## Crystals that contain aluminium and their formation energy, mean nearest-neighbour distance and density of states near the Fermi level

Calculations with VASP at the PBEsol level furnish the formation energy, mean nearest-neighbour distance and density of states near the Fermi level of the 10 crystals that contain aluminium collected in the following table. The mean atomic mass is not a result of the calculations but follows directly from the chemical formula.

```
crystal   structure  mean atomic mass (u)  formation energy (eV/atom)  mean nearest-neighbour distance (Å)  DOS within 0.2 eV of the Fermi level (states/eV per atom)
Dy3AlN        Pm-3m                105.70                     -0.9116                               2.5590                                                      4.747
AlIrMo2      P4/mmm                102.78                     -0.2053                               2.7416                                                      0.689
HfAlTlP2      P-4m2                 94.36                     -0.2201                               2.6274                                                      0.745
AlAg3         Fm-3m                 87.65                     -0.0705                               2.7641                                                      0.264
Al4Ag3         C2/m                 61.65                     -0.0754                               2.7292                                                      0.304
TaNbAl6        C2/m                 54.47                     -0.3769                               2.7040                                                      0.140
Al2Co2Cu        R3m                 47.08                      0.0275                               2.4684                                                      0.776
Al3Cu2       I4/mmm                 41.61                     -0.1284                               2.6029                                                      0.337
AlCuSO          R3m                 34.65                     -1.0984                               2.1406                                                      0.117
Al4AsN3          Cm                 28.11                     -0.8803                               1.9749                                                      0.065
```

- In most cases, the crystal with the higher mean atomic mass of a given pair is also the one with the higher density of states near the Fermi level.
- Compare AlAg3 with Al2Co2Cu. With 87.65 u against 47.08 u, AlAg3 has a higher mean atomic mass, yet its density of states near the Fermi level of 0.264 states/eV per atom is lower than the 0.776 states/eV per atom of Al2Co2Cu.
- The tendency is also broken by TaNbAl6 and Al3Cu2. Of the two, TaNbAl6 has the higher mean atomic mass, 54.47 u as against 41.61 u, while its density of states near the Fermi level (0.140 states/eV per atom) is nonetheless lower than that of Al3Cu2 (0.337 states/eV per atom).
- The density of states near the Fermi level ranges from 0.065 states/eV per atom for Al4AsN3 to 4.747 states/eV per atom for Dy3AlN.